### Formation energy, band gap and density for a set of crystals that contain selenium

We calculated the formation energy, band gap and density of 8 crystals that contain selenium with SCAN in VASP and give the results in the table.

```
crystal    structure  formation energy (eV/atom)  band gap (eV)  density (g/cm³)
Hg3SeS2        I-4m2                     -0.1707            0.0              7.7
InSe       rock salt                     -0.4931            0.0              6.4
Cd4TeSe2S         Pm                     -0.6372            0.6              5.5
Cd4SeS3         P3m1                     -0.7499            1.2              5.0
Sc2GeSe         R-3m                     -1.3959            0.0              4.8
Ti8SeC2S        C222                     -0.5720            0.0              4.5
SrSe       rock salt                     -2.3428            2.6              4.5
MgSe       NiAs type                     -1.4201            3.1              4.2
```

On the whole, the formation energy falls as the band gap rises: where the band gap is larger, the formation energy tends to be lower. This does not hold for Cd4TeSe2S against Sc2GeSe. With 0.6 eV its band gap is larger than the 0.0 eV of Sc2GeSe, but its formation energy is higher: -0.6372 eV/atom compared with -1.3959 eV/atom.